# Formation energy and mean nearest-neighbour distance of crystals that contain zirconium

Listed below are 14 crystals that contain zirconium together with their formation energy and mean nearest-neighbour distance, each obtained from a PBE calculation in the unnamed plane-wave code.

| crystal | structure | formation energy (eV/atom) | mean nearest-neighbour distance (Å) |
|---|---|---|---|
| ZrTiO4 | I4_1/a | −3.209 | 1.905 |
| ZrWO5 | Amm2 | −2.584 | 1.920 |
| Zr3TiO8 | I-42m | −3.296 | 1.988 |
| Sc2ZrCoO6 | Fm-3m | −2.172 | 2.032 |
| SrZr2PbO6 | P4mm | −2.849 | 2.164 |
| ZrTiN2 | R-3m | −1.674 | 2.203 |
| ZrAs2S6 | P4_2/m | −0.462 | 2.220 |
| SrZr2PbO6 | P4/mmm | −2.834 | 2.257 |
| Zr3Co2Ni2Si5 | Pmm2 | −0.530 | 2.434 |
| ZrTiSe4 | Pmmn | −1.106 | 2.557 |
| ZrIrP2 | P4/nmm | −0.807 | 2.571 |
| ZrWSi | P-62m | −0.536 | 2.642 |
| ZrSi2 | fluorite | 0.207 | 2.727 |
| ZrFe3Mo3Sn6 | Cmm2 | −0.020 | 2.778 |

The largest mean nearest-neighbour distance in the table belongs to ZrFe3Mo3Sn6 (2.778 Å). The smallest mean nearest-neighbour distance belongs to ZrTiO4 (1.905 Å). As a rule, though not without exceptions, the crystals with a higher formation energy are also those with a larger mean nearest-neighbour distance. One departure from the trend involves ZrAs2S6 and ZrTiSe4. The formation energy is −0.462 eV/atom for ZrAs2S6 and −1.106 eV/atom for ZrTiSe4, whereas the mean nearest-neighbour distance is 2.220 Å and 2.557 Å respectively, so the mean nearest-neighbour distance of ZrAs2S6 is smaller despite its higher formation energy.